Below are 16 crystals that contain phosphorus with their transverse speed of sound and elastic constant C11. The values come from PBE calculations run in VASP.

| crystal | structure | transverse speed of sound (km/s) | C11 (GPa) |
|---|---|---|---|
| AuPS4 | I-4 | 1.7 | 51.1 |
| Li5InP | P4/mmm | 2.7 | 63.2 |
| GaIn2As2P | P3m1 | 2.4 | 95.2 |
| HfZnP2 | R3m | 1.7 | 98.5 |
| Al2In4As3P3 | P3m1 | 2.7 | 104.4 |
| Al3SbAsP | P3m1 | 3.3 | 118.0 |
| GaIn2P3 | I-4m2 | 2.9 | 118.5 |
| Ga3As2P | P3m1 | 3.0 | 130.9 |
| Al5As4P | R3m | 3.5 | 132.6 |
| Ga5As2P3 | R3m | 3.2 | 139.3 |
| GaP | wurtzite | 3.6 | 150.5 |
| AlGa3P4 | P-4m2 | 3.7 | 154.4 |
| ScP | rock salt | 4.4 | 219.1 |
| AlB3P4 | P-43m | 6.1 | 240.2 |
| GaBPN | P3m1 | 5.2 | 335.3 |
| BP | R-3m | 7.3 | 393.2 |

At one end of the elastic constant C11 column stands BP with 393.2 GPa. At the other end stands AuPS4 with 51.1 GPa. There is a broad trend in the table. A higher elastic constant C11 tends to go with a higher transverse speed of sound, though not in every case. Not every crystal fits. HfZnP2 has the higher elastic constant C11 (98.5 GPa, against 63.2 GPa for Li5InP) but the lower transverse speed of sound (1.7 km/s, against 2.7 km/s).